## Table of net spin moment per atom outside the frozen 4f shells, volume per atom and formation energy for crystals of space group Pnnm

This table holds calculated net spin moment per atom outside the frozen 4f shells, volume per atom and formation energy for 16 crystals of space group Pnnm. The calculations used PBE and were run in VASP 6.6.1. The mean atomic mass is fixed by the formula of each crystal, so it is not an output of the calculations.

| crystal | net moment per atom, without frozen 4f (μB) | volume per atom (Å³) | mean atomic mass (u) | formation energy (eV/atom) |
|---|---|---|---|---|
| Pr3Ni2Au6Ge3 | 0.00 | 20.04 | 139 | −0.535 |
| SmFeRe3Ge2 | 0.13 | 16.80 | 130 | −0.234 |
| PrCrRe3Si2 | 0.00 | 16.63 | 115 | −0.352 |
| Pr3CoNi | 0.00 | 25.17 | 108 | −0.130 |
| SmY2CrCo | 0.00 | 24.19 | 88 | 0.094 |
| PrMn2Fe2Sn2 | 1.38 | 18.54 | 86 | −0.040 |
| Dy3Ni7Ge4 | 0.00 | 15.47 | 85 | −0.579 |
| NdFe2Co2Ge2 | 0.97 | 15.14 | 74 | −0.314 |
| PrFe2Co2Ge2 | 0.99 | 15.31 | 74 | −0.298 |
| SmMn4Ge2 | 0.20 | 15.48 | 74 | −0.271 |
| TmV4SiGe | 0.01 | 16.32 | 68 | −0.276 |
| ErV4SiGe | 0.00 | 16.44 | 67 | −0.282 |
| SmMn4SiGe | 0.11 | 14.59 | 67 | −0.352 |
| HoNi4Si2 | 0.00 | 13.49 | 65 | −0.623 |
| HoFe2Ni2Si2 | 0.00 | 13.48 | 64 | −0.537 |
| TbCr4P2 | 0.00 | 13.62 | 61 | −0.591 |

At the top of the volume per atom range is Pr3CoNi with 25.17 Å³, and at the bottom is HoFe2Ni2Si2 with 13.48 Å³. The volume per atom and the mean atomic mass tend to move together in this set: crystals with a larger volume per atom usually have a higher mean atomic mass. An exception to this is ErV4SiGe. Its volume per atom (16.44 Å³) is larger than that of NdFe2Co2Ge2 (15.14 Å³), yet its mean atomic mass (67 u) is lower than the 74 u of NdFe2Co2Ge2. Although PrCrRe3Si2 and TmV4SiGe match closely in volume per atom (16.63 Å³ against 16.32 Å³), their mean atomic mass is clearly different (115 u against 68 u).